The table lists 14 point defects in crystals that contain silicon with their distance to the site's neighbours and change in volume per atom. All values come from AM05 calculations run in VASP.

| crystal | crystal structure | defect | mean distance to neighbours (Å) | change in volume (%) |
|---|---|---|---|---|
| Si3N4 | I-43d | O-doped, cell of 28 atoms | 1.822 | 0.8 |
| Co2SiGe | P2_1 | 25% Sb | 2.695 | 5.6 |
| PdPtRu2Si4 | Pm | 25% Zn | 2.617 | 3.8 |
| Si | diamond | 6.25% P | 2.355 | -1.5 |
| Si3Ge | R3m | 8.33% Ga, +1% biaxial strain in the (0001) plane | 2.389 | 0.3 |
| SiGe2Pb | P-4m2 | 12.5% Ga | 2.460 | -2.2 |
| HfReSi | P-62m | 11.1% Ga | 2.691 | 0.5 |
| WSi2 | P6_222 | 16.7% Sn | 2.709 | 7.7 |
| Si3Ge5 | Cm | P-doped, cell of 32 atoms | 2.390 | -0.6 |
| SrSi2 | P4_132 | 6.25% Ge | 2.444 | 0.8 |
| SiGe3 | P-6m2 | In-doped, cell of 32 atoms | 2.539 | 1.3 |
| PdRuSi4 | R-3m | 25% As | 2.725 | 4.0 |
| SiGe7 | R3m | P-doped, cell of 32 atoms | 2.454 | 0.8 |
| SiGe2 | F222 | 25% As, −1% biaxial strain in the (110) plane | 2.417 | 1.9 |

Put the distance to the site's neighbours next to the change in volume per atom. Where the distance to the site's neighbours is larger, the change in volume per atom is mostly larger as well. SiGe2Pb with 12.5% Ga and O-doped Si3N4 break the pattern. The distance to the site's neighbours of SiGe2Pb with 12.5% Ga is larger: 2.460 Å against 1.822 Å. But its change in volume per atom is smaller: -2.2 % against 0.8 %. Likewise for HfReSi with 11.1% Ga compared with SiGe2 with 25% As. The larger distance to the site's neighbours belongs to HfReSi with 11.1% Ga, with 2.691 Å against 2.417 Å. Its change in volume per atom should then follow the tendency. Instead it is smaller, with 0.5 % against 1.9 % for SiGe2 with 25% As.